## Table of mean nearest-neighbour distance, band gap, minimum optical phonon frequency and density for crystals that contain gallium

The table lists the mean nearest-neighbour distance, band gap, minimum optical phonon frequency and density of 14 crystals that contain gallium. All values were calculated with rVV10 in the unnamed code.

```
crystal,mean nearest-neighbour distance (Å),band gap (eV),min. optical phonon at Γ (cm⁻¹),density (g/cm³)
GaInO3 (Cmc2_1),1.95,1.175,69.30,6.0
GaSe (R3m),2.50,0.306,54.50,4.8
GaSe (C2/m),2.49,0.711,50.37,4.8
GaTe (C2/m),2.60,0.427,38.68,5.2
AlGaB2N4 (Pmm2),1.55,2.393,28.13,3.2
Ga3InS4 (P3m1),2.42,0.788,23.18,4.0
Ga2Sn2Te5 (P-3m1),2.98,0.000,-28.98,6.1
GaGe2SbTe5 (P3m1),2.96,0.000,-52.23,6.0
Ga2GeTe4 (R-3m),2.85,0.000,-54.82,6.0
Ga2TeSe2 (R3m),2.69,0.000,-70.77,5.7
Ga2GeBi2Te7 (P-3m1),2.99,0.000,-72.66,6.7
GaP (P6_3/mmc),2.27,0.511,-128.72,3.3
GaBP2 (P-6m2),2.10,0.212,-201.63,2.8
AlGaB2Sb4 (Pmm2),2.29,0.000,-228.89,4.7
```

In this table, the band gap tends to be smaller where the mean nearest-neighbour distance is larger. GaSe (C2/m) has a larger mean nearest-neighbour distance than GaBP2, at 2.49 Å against 2.10 Å. Yet its band gap is larger, at 0.711 eV against 0.212 eV. The mean band gap is 0.071 eV for the 6 crystals that contain tellurium. It is 0.762 eV for the remaining ones.

Any phonon frequency below zero in the table is an imaginary frequency. Such a frequency shows that the structure is not stable as given.